**Calculated surface energy, density of states near the Fermi level and mean nearest-neighbour distance: films that contain copper**

Calculations with PBEsol in GPAW gave surface energy, density of states near the Fermi level and mean nearest-neighbour distance for 7 films that contain copper. The table collects the results.

```
crystal          crystal structure    film  surface energy (J/m²)  DOS within 0.2 eV of the Fermi level (states/eV per atom)  mean nearest-neighbour distance (Å)
Al4CuRu(100)                  I422   5.9 Å                    1.9                                                      0.717                                2.489
CoCu2(001)                  I4/mmm  11.0 Å                    1.9                                                      0.916                                2.459
YCu2Ge2(100)                I4/mmm   4.0 Å                    1.5                                                      0.307                                2.508
Co2Cu(10-10)                 P-3m1   6.4 Å                    2.6                                                      1.071                                2.374
Ga2Cu(110)            antifluorite   4.1 Å                    1.0                                                      0.393                                2.505
InCuAgSn(11-20)               P3m1   8.5 Å                    0.5                                                      0.339                                2.624
Al6Cu(100)                    C2/m  16.8 Å                    1.1                                                      0.412                                2.691
```

In most pairs of crystals, the one with the larger mean nearest-neighbour distance has the lower surface energy. One exception is YCu2Ge2(100). Its mean nearest-neighbour distance of 2.508 Å exceeds the 2.505 Å of Ga2Cu(110). Its surface energy, 1.5 J/m², is nevertheless higher than the 1.0 J/m² of Ga2Cu(110). The mean nearest-neighbour distance ranges from 2.374 Å for Co2Cu(10-10) to 2.691 Å for Al6Cu(100).